Calculated data: mean nearest-neighbour distance and minimum direct gap of 14 crystals of space group R3m. Method: PBE+D3(BJ). Program: Quantum ESPRESSO.

| crystal | mean nearest-neighbour distance (Å) | minimum direct gap (eV) |
|---|---|---|
| BiSb3S6 | 2.7216 | 0.269 |
| Zn2AsI | 2.4804 | 0.358 |
| Al4SbAs3 | 2.4774 | 0.779 |
| GaSe | 2.4592 | 0.780 |
| ZnAl2S4 | 2.2908 | 0.925 |
| CuI | 2.5793 | 1.264 |
| CdZnS2 | 2.3766 | 1.349 |
| KS3Cl | 2.4507 | 1.495 |
| RbO3F | 1.8904 | 2.274 |
| Be2PI | 2.1735 | 2.389 |
| LiAsNF | 1.8929 | 2.408 |
| RbNaI2O8 | 1.9188 | 2.435 |
| AlBiO3 | 1.9512 | 2.947 |
| RbClO3 | 1.8221 | 5.132 |

The largest minimum direct gap is that of RbClO3, at 5.132 eV. The smallest minimum direct gap is that of BiSb3S6, at 0.269 eV. Minimum direct gap and mean nearest-neighbour distance tend to move in opposite directions. Where the minimum direct gap is larger, the mean nearest-neighbour distance is mostly smaller. AlBiO3 goes against this: its minimum direct gap is larger than that of RbO3F (2.947 eV against 2.274 eV), yet its mean nearest-neighbour distance is larger (1.9512 Å against 1.8904 Å). CuI and Al4SbAs3 also break the trend. CuI has the larger minimum direct gap (1.264 eV against 0.779 eV), but its mean nearest-neighbour distance of 2.5793 Å is larger than the 2.4774 Å of Al4SbAs3. The 4 crystals that contain oxygen have a mean minimum direct gap of 3.197 eV. The others have a mean minimum direct gap of 1.202 eV.